### Mean nearest-neighbour distance, band gap and formation energy for a set of crystals of space group Pnma that contain sulfur

This table gives the mean nearest-neighbour distance, band gap and formation energy of 15 crystals of space group Pnma that contain sulfur, as obtained from PBE calculations carried out in VASP 6.6.1.

```
crystal   mean nearest-neighbour distance (Å)  band gap (eV)  formation energy (eV/atom)
TlSbS3                                  2.628           0.00                      -0.125
CaOsS3                                  2.472           0.00                      -0.753
CdSbS2Cl                                2.577           1.63                      -0.583
TaS                                     2.513           0.00                      -0.693
CaZrS3                                  2.610           1.24                      -1.759
NiS2                                    2.165           0.00                      -0.210
FeS                                     2.222           0.00                      -0.285
TaTlS3                                  2.518           0.63                      -0.792
CuAsS                                   2.299           0.00                      -0.179
HfSO5                                   1.603           4.19                      -2.301
HfPbS3                                  2.574           1.48                      -1.161
TiSO5                                   1.568           2.17                      -2.067
CaSO3                                   1.722           4.39                      -2.134
Na2S                                    2.793           2.15                      -1.034
VS                                      2.329           0.00                      -0.903
```

In most cases, a higher formation energy goes together with a smaller band gap. A comparison of CdSbS2Cl with VS runs against this tendency: CdSbS2Cl has a higher formation energy (-0.583 eV/atom against -0.903 eV/atom), and yet its band gap, 1.63 eV, is larger than the 0.00 eV of VS.

The highest formation energy in the table belongs to TlSbS3, with -0.125 eV/atom, and the lowest formation energy to HfSO5, with -2.301 eV/atom. For the 3 crystals that contain oxygen, the mean formation energy comes to -2.167 eV/atom. The other crystals give a mean of -0.706 eV/atom.